# Films that contain cobalt and their work function and density of states near the Fermi level

This table covers 18 films that contain cobalt. Their work function and density of states near the Fermi level were calculated with PBEsol using Quantum ESPRESSO.

| crystal | crystal structure | film | work function (eV) | DOS within 0.2 eV of the Fermi level (states/eV per atom) |
|---|---|---|---|---|
| FeCo(100) | Cmmm | 7.0 Å | 4.177 | 1.0 |
| MnCoAs(100) | Pmm2 | 8.8 Å | 4.307 | 0.9 |
| Al5CoNi2Rh2(100) | C2/m | 11.7 Å | 4.370 | 0.5 |
| CoRuSiGe(100) | P2_1 | 4.6 Å | 4.536 | 0.8 |
| CoNiO2(11-20) | R-3m | 4.2 Å | 4.671 | 1.0 |
| CoPd(10-10) | R-3m | 5.3 Å | 4.772 | 1.2 |
| Co2Ni3As10(001) | – | 9 Å, Co at the surface | 4.808 | 0.6 |
| Al5CoNi4(110) | P4/mmm | 4.0 Å | 4.817 | 0.9 |
| CoSbS(100) | Pmn2_1 | 5.4 Å | 4.831 | 0.9 |
| GaFe2Co3(110) | P4/mmm | 8.0 Å | 4.904 | 0.6 |
| Al4Co3Ru(110) | P4/mmm | 8.1 Å | 4.909 | 0.9 |
| CoNi2Si3(010) | – | 10 Å, Co at the surface | 5.007 | 0.4 |
| CoNiB2(010) | Amm2 | 5.8 Å | 5.034 | 0.7 |
| Ta2Co9W(0001) | R-3m | 12.3 Å | 5.049 | 1.3 |
| CoSi2(111) | – | 12 Å, Si at the surface | 5.060 | 0.5 |
| CoNiRu(010) | Imm2 | 7.1 Å | 5.173 | 1.8 |
| MnCoS2(10-10) | P-3m1 | 5.7 Å | 5.176 | 0.7 |
| CoNiW2(110) | Pmmm | 8.6 Å | 5.214 | 1.0 |

CoNiW2(110) shows the largest work function in the table (5.214 eV), while FeCo(100) shows the smallest (4.177 eV). No clear relation between work function and density of states near the Fermi level appears in this table.